Table of density and formation energy for crystals that contain silicon

This table holds calculated density and formation energy for 11 crystals that contain silicon, obtained with WC in SIESTA. The mean atomic mass was derived from the formula rather than computed.

| crystal | structure | mean atomic mass (u) | density (g/cm³) | formation energy (eV/atom) |
|---|---|---|---|---|
| Si7Ge | R-3m | 33.65 | 2.696 | 0.01 |
| NiPdSiGe | Pm | 66.46 | 7.845 | −0.44 |
| ScInSi2O7 | C2 | 29.81 | 4.193 | −2.83 |
| Zn2SiGeN4 | Pc | 35.94 | 5.470 | −0.73 |
| ZrHfSi2O8 | I-4m2 | 37.82 | 5.798 | −3.33 |
| ScVSiGe | Pm | 49.15 | 5.173 | −0.57 |
| Ru7Si4 | P-6m2 | 74.53 | 8.770 | −0.20 |
| ZrTaSi2 | P2_1/m | 82.09 | 8.432 | −0.73 |
| Ni2Pt2Si3Ge | Pm | 83.05 | 9.945 | −0.54 |
| Si5Sn3 | P-43m | 62.07 | 4.062 | 0.14 |
| SiGePbC | R3m | 79.98 | 6.580 | 0.61 |

Crystals with a higher mean atomic mass mostly had a higher density as well. A counterexample was Si5Sn3 compared with Zn2SiGeN4. Its mean atomic mass of 62.07 u exceeded the 35.94 u of Zn2SiGeN4, but its density of 4.062 g/cm³ was lower than the 5.470 g/cm³ of Zn2SiGeN4. The lower density of Si5Sn3 came from the room its atoms occupied: 25.375 Å³ per atom, compared with 10.910 Å³ for Zn2SiGeN4. This outweighed their greater mass. Ni2Pt2Si3Ge had the highest density, 9.945 g/cm³, and Si7Ge the lowest, 2.696 g/cm³.